## Crystals of space group R3m: elastic constant C33, elastic constant C12 and minimum optical phonon frequency

I ran MACE-MPA-0 calculations in MACE for 10 crystals of space group R3m, and the table collects the resulting elastic constant C33, elastic constant C12 and minimum optical phonon frequency.

| crystal | C33 (GPa) | C12 (GPa) | min. optical phonon at Γ (cm⁻¹) |
|---|---|---|---|
| Li2Ga2CdSn | 62 | 22.88 | 45.51 |
| SrSnO2 | 65 | 75.57 | 101.14 |
| Al3In2Sb4As | 88 | 32.45 | 27.87 |
| AlGa3Sb2As2 | 107 | 33.74 | 40.75 |
| Fe3GeSn | 154 | 84.53 | 78.02 |
| Al4NiCu2 | 164 | 87.84 | 63.62 |
| Mg3AlGaO6 | 255 | 152.89 | 77.88 |
| HfNbAl4C5 | 317 | 172.14 | 91.51 |
| TiTa2NbCo8 | 335 | 173.80 | 71.99 |
| TaNb3CO3 | 368 | 222.24 | 58.18 |

If I sort the table by elastic constant C12, TaNb3CO3 comes out on top at 222.24 GPa and Li2Ga2CdSn at the bottom at 22.88 GPa. I see a general tendency for the elastic constant C12 to be higher when the elastic constant C33 is higher. It is a tendency, not a law. Al3In2Sb4As and SrSnO2 break the pattern. With 88 GPa, Al3In2Sb4As has the higher elastic constant C33 (against 65 GPa for SrSnO2), while its elastic constant C12 of 32.45 GPa is lower than the 75.57 GPa of SrSnO2. Calculations like these cannot tell us whether all of these crystals can actually be made, and some of them exist only on paper.